# Results for crystals of three elements: volume per atom and density

For 7 crystals of three elements, the volume per atom and density were calculated with PBE in VASP 6.6.1. The values are collected in the following table. The mean atomic mass requires no calculation, since it is determined by the formula alone.

| crystal | mean atomic mass (u) | volume per atom (Å³) | density (g/cm³) |
|---|---|---|---|
| NaSi2P3 (P-3m1) | 29 | 17.42 | 2.7 |
| Li2ZnO2 (Pn-3m) | 22 | 10.35 | 3.6 |
| BiSb3O2 (Fd-3m) | 101 | 37.62 | 4.5 |
| SrPtB4 (P4/mmm) | 54 | 14.41 | 6.3 |
| SbAsN2 (P4/mmm) | 56 | 14.30 | 6.5 |
| HfBF (P4_2/mmc) | 69 | 14.54 | 7.9 |
| Hf2RuGe3 (P-4m2) | 113 | 18.49 | 10.1 |

The density ranges from 2.7 g/cm³ for NaSi2P3 to 10.1 g/cm³ for Hf2RuGe3. The table shows a tendency for the density to be higher in crystals whose mean atomic mass is higher.

BiSb3O2 and SbAsN2 run against this tendency. BiSb3O2 has the higher mean atomic mass of the two (101 u and 56 u), while its density is lower (4.5 g/cm³ and 6.5 g/cm³). Although its atoms are heavier, BiSb3O2 is the less dense of the two, because they take up more room: 37.62 Å³ per atom against 14.30 Å³ for SbAsN2.